Here you find 15 point defects in crystals that contain oxygen with their maximum atomic spin moment and gap between filled and empty levels, each calculated with r2SCANh in VASP. The crystal structures were relaxed with PBEsol before these calculations.

```
crystal     crystal structure                                             defect  max. spin moment of an atom (μB)  gap between filled and empty levels (eV)
TaAgO3                   R-3c                         Ti-doped, cell of 40 atoms                             0.076                                     0.000
ScNbGe2O8                 I-4  Nb-on-Ge antisite (site 1 of 2), cell of 24 atoms                             0.445                                     0.000
MnSO4                    Cmcm                                            12.5% N                             4.271                                     0.000
CoAgO2               P6_3/mmc                         Mg-doped, cell of 32 atoms                             0.229                                     0.258
GeC3O8                     C2                          B-doped, cell of 24 atoms                             0.171                                     0.480
Ba3Ta2NiO9              P-3m1         O vacancy (next to 2 Ta), cell of 29 atoms                             1.705                                     0.567
ScAl3O6                    R3         Al vacancy (site 3 of 3), cell of 39 atoms                             0.509                                     0.616
Li8SnO6                   R-3                                           12.5% Pb                             0.323                                     0.743
YNbO4                    P2/c                   H interstitial, cell of 25 atoms                             0.666                                     0.756
ScGa2InO6               P-3m1                         Cd-doped, cell of 30 atoms                             0.314                                     0.818
Sc3PO7                    R3m                                            14.3% F                             0.240                                     0.997
PbTiO3                   P4mm                                             25% Bi                             0.222                                     1.101
Y2TeO6                    R-3                   H interstitial, cell of 37 atoms                             0.219                                     1.304
Li3CrO4                Pmn2_1                                            6.25% F                             1.835                                     1.445
ScGaO3                   C2/m                                            16.7% N                             0.583                                     1.766
```

The maximum atomic spin moment and the gap between filled and empty levels show no clear relation in this table.